### Computed shear modulus, volume per atom and formation energy of crystals of three elements

The table lists the shear modulus, volume per atom and formation energy of 13 crystals of three elements, calculated with PBE in CP2K.

| crystal | structure | shear modulus (GPa) | volume per atom (Å³) | formation energy (eV/atom) |
|---|---|---|---|---|
| NbAg3S4 | P-43m | 11.63 | 28.6 | −0.506 |
| SiGeS4 | I-4 | 16.80 | 24.0 | −0.483 |
| Ba3Sc2S6 | I4/mmm | 23.70 | 28.4 | −2.102 |
| CaHfS3 | R32 | 26.85 | 23.7 | −1.783 |
| Al2CuAg | P2/m | 28.89 | 15.5 | −0.045 |
| SrTiSi2 | Pmc2_1 | 33.04 | 22.6 | −0.273 |
| NaLi2F3 | Immm | 34.82 | 10.2 | −2.825 |
| CoIr2Si6 | I4/mmm | 37.48 | 14.7 | −0.398 |
| LiIn2Ru | Heusler | 38.72 | 17.6 | −0.128 |
| BiVO4 | P2/m | 49.64 | 13.3 | −1.510 |
| Al2CuRh | P4/mmm | 63.62 | 13.5 | −0.640 |
| Ge2PbC3 | P3m1 | 100.22 | 14.6 | 0.912 |
| SiSnC2 | P6_3mc | 119.95 | 13.4 | 0.472 |

- Of the crystals in the table, SiSnC2 has the highest shear modulus (119.95 GPa) and NbAg3S4 the lowest shear modulus (11.63 GPa).
- Crystals with a higher shear modulus tend to have a smaller volume per atom.
- Ge2PbC3 departs from this trend. Its shear modulus is higher than that of NaLi2F3 (100.22 GPa against 34.82 GPa), yet its volume per atom is larger (14.6 Å³ against 10.2 Å³).
- Averaged over the 4 crystals that contain sulfur, the shear modulus is 19.75 GPa, against 56.26 GPa for the other crystals.